The table below lists the minimum direct gap, ionisation energy and electron affinity of 10 films with (100) faces, all calculated with HSE06@PBE in GPAW 26.7.0. As a preparation step, all crystal structures were relaxed with PBE.

| crystal | crystal structure | film | minimum direct gap (eV) | ionisation energy (eV) | electron affinity (eV) |
|---|---|---|---|---|---|
| SiO2(100) | Pna2_1 | 10.3 Å | 4.2 | 8.313 | 4.152 |
| AlGaO3(100) | C2/m | 10.4 Å | 4.2 | 8.115 | 3.986 |
| Al2InAs2P(100) | Imm2 | 8.2 Å | 2.2 | 5.706 | 3.790 |
| Li3AgBrCl3(100) | I4mm | 5.2 Å | 5.1 | 7.506 | 2.767 |
| AlIn2AsP2(100) | Imm2 | 4.2 Å | 2.7 | 5.933 | 3.345 |
| YTaO4(100) | P2_1 | 10.3 Å | 4.9 | 7.942 | 3.048 |
| Si2Ge(100) | C2/m | 5.9 Å, H-capped | 2.2 | 5.235 | 3.068 |
| LiP5(100) | Pna2_1 | 15.7 Å | 1.6 | 4.900 | 3.462 |
| KClO3(100) | Pnma | 13.8 Å | 7.0 | 7.633 | 0.724 |
| Ta2O5(100) | Pmmn | 9.7 Å | 4.3 | 7.356 | 3.191 |

As a general pattern, the ionisation energy tends to be higher where the minimum direct gap is larger. Some crystals may not follow it. Not every pair follows it. Compare Li3AgBrCl3(100) and SiO2(100): the minimum direct gap of Li3AgBrCl3(100) is 5.1 eV, that of SiO2(100) is 4.2 eV, but for the ionisation energy we find 7.506 eV for Li3AgBrCl3(100) and 8.313 eV for SiO2(100), so the ionisation energy of Li3AgBrCl3(100) is lower. Splitting the table into two groups helps. Those that contain phosphorus, 3 crystals in all, average 2.2 eV in minimum direct gap, compared with 4.6 eV for the rest.